Films with (010) faces that contain arsenic: electron affinity, minimum direct gap and ionisation energy

This table holds calculated values of the electron affinity, minimum direct gap and ionisation energy for 10 films with (010) faces that contain arsenic. The calculations were done in VASP at the HSE06 level. All structures had first been relaxed with PBE, and the calculations were then done on those structures.

| crystal | crystal structure | film | electron affinity (eV) | minimum direct gap (eV) | ionisation energy (eV) |
|---|---|---|---|---|---|
| GaIn2Sb2As(010) | Imm2 | 13.5 Å | 4.30 | 0.5 | 4.8 |
| AlIn4As5(010) | Cm | 6.5 Å | 4.32 | 1.4 | 5.4 |
| In3AsP2(010) | Imm2 | 12.8 Å | 4.01 | 1.4 | 5.4 |
| Ga3As2P(010) | Imm2 | 12.0 Å | 3.71 | 2.0 | 5.4 |
| Al5SbAs3P(010) | Imm2 | 4.1 Å | 3.44 | 2.2 | 5.5 |
| Al2GaSbAs2(010) | Cm | 8.4 Å | 3.82 | 1.9 | 5.5 |
| AlIn2AsP2(010) | Imm2 | 12.4 Å | 3.68 | 2.0 | 5.6 |
| Al2Ga2InAs5(010) | Cm | 4.1 Å | 3.44 | 2.4 | 5.8 |
| Al4SbAsP2(010) | Cm | 4.1 Å | 3.47 | 2.8 | 6.1 |
| Al4InAs2P3(010) | Cm | 4.0 Å | 3.40 | 2.9 | 6.2 |

For the electron affinity, the two extremes are AlIn4As5(010), at 4.32 eV, and Al4InAs2P3(010), at 3.40 eV. Crystals with a larger minimum direct gap mostly have a smaller electron affinity, although this is a tendency rather than a strict rule. Compare Al4SbAsP2(010) with Al5SbAs3P(010). Although the minimum direct gap of Al4SbAsP2(010) (2.8 eV) is larger than that of Al5SbAs3P(010) (2.2 eV), the electron affinity of Al4SbAsP2(010) (3.47 eV) is larger than that of Al5SbAs3P(010) (3.44 eV). The 7 crystals that contain aluminium have a mean electron affinity of 3.65 eV, while the others have a mean of 4.01 eV.